# Crystals that contain magnesium: density and volume per atom

For 11 crystals that contain magnesium, I give the density and volume per atom below. These are calculated values, obtained with SevenNet-0 as implemented in SevenNet 0.13.0. Mean atomic masses come from the chemical formulas and are not part of the computed results.

```json
[
  {"crystal": "MgGeO2", "structure": "R-3m", "mean atomic mass (u)": 32, "density (g/cm³)": 4.81, "volume per atom (Å³)": 11.12},
  {"crystal": "MgCo2O3", "structure": "Imm2", "mean atomic mass (u)": 32, "density (g/cm³)": 4.30, "volume per atom (Å³)": 12.25},
  {"crystal": "MgZn6O7", "structure": "Cm", "mean atomic mass (u)": 38, "density (g/cm³)": 5.06, "volume per atom (Å³)": 12.40},
  {"crystal": "Li4Mg2ZnCdAg8", "structure": "P2/m", "mean atomic mass (u)": 70, "density (g/cm³)": 6.70, "volume per atom (Å³)": 17.31},
  {"crystal": "MgAl3", "structure": "Cmmm", "mean atomic mass (u)": 26, "density (g/cm³)": 2.45, "volume per atom (Å³)": 17.83},
  {"crystal": "Mg3Cd3SeS5", "structure": "Pmm2", "mean atomic mass (u)": 54, "density (g/cm³)": 4.50, "volume per atom (Å³)": 19.95},
  {"crystal": "MgZn3S4", "structure": "Pmm2", "mean atomic mass (u)": 44, "density (g/cm³)": 3.46, "volume per atom (Å³)": 20.94},
  {"crystal": "Mg2AsBr", "structure": "R-3m", "mean atomic mass (u)": 51, "density (g/cm³)": 3.65, "volume per atom (Å³)": 23.14},
  {"crystal": "MgZn3Se4", "structure": "P3m1", "mean atomic mass (u)": 67, "density (g/cm³)": 4.55, "volume per atom (Å³)": 24.47},
  {"crystal": "MgCd2S3", "structure": "P3m1", "mean atomic mass (u)": 58, "density (g/cm³)": 3.80, "volume per atom (Å³)": 25.18},
  {"crystal": "MgCdSe2", "structure": "R3m", "mean atomic mass (u)": 74, "density (g/cm³)": 4.31, "volume per atom (Å³)": 28.41}
]
```

I see a tendency for a higher mean atomic mass to go with a larger volume per atom. It is not without exceptions. Li4Mg2ZnCdAg8 and Mg2AsBr do not fit the tendency. With 70 u against 51 u, Li4Mg2ZnCdAg8 has the higher mean atomic mass, while its volume per atom of 17.31 Å³ is smaller than the 23.14 Å³ of Mg2AsBr.